# Worked example: bulk modulus and density of crystals of space group I-4m2

Below you will find 8 crystals of space group I-4m2, together with their bulk modulus and density. These numbers were calculated using ABINIT and PBEsol. Only the mean atomic mass column was not calculated in this way: it is taken from the formula.

| crystal | mean atomic mass (u) | bulk modulus (GPa) | density (g/cm³) |
|---|---|---|---|
| Al2GaP3 | 36.10 | 86 | 2.9 |
| B3PN2 | 15.24 | 274 | 3.3 |
| Be2CdS3 | 37.77 | 83 | 3.6 |
| AlGa2P2N | 40.40 | 105 | 4.0 |
| AlGa2SbP2 | 58.36 | 72 | 4.3 |
| In2BP3 | 55.56 | 86 | 4.6 |
| Al2GaSb3 | 81.49 | 53 | 4.7 |
| Ga2InN3 | 49.38 | 170 | 6.5 |

In most cases, a crystal whose mean atomic mass is higher has a lower bulk modulus. Compare Ga2InN3 with Al2GaP3. Although Ga2InN3 has the higher mean atomic mass of the two (49.38 u and 36.10 u), its bulk modulus of 170 GPa is higher than the 86 GPa of Al2GaP3.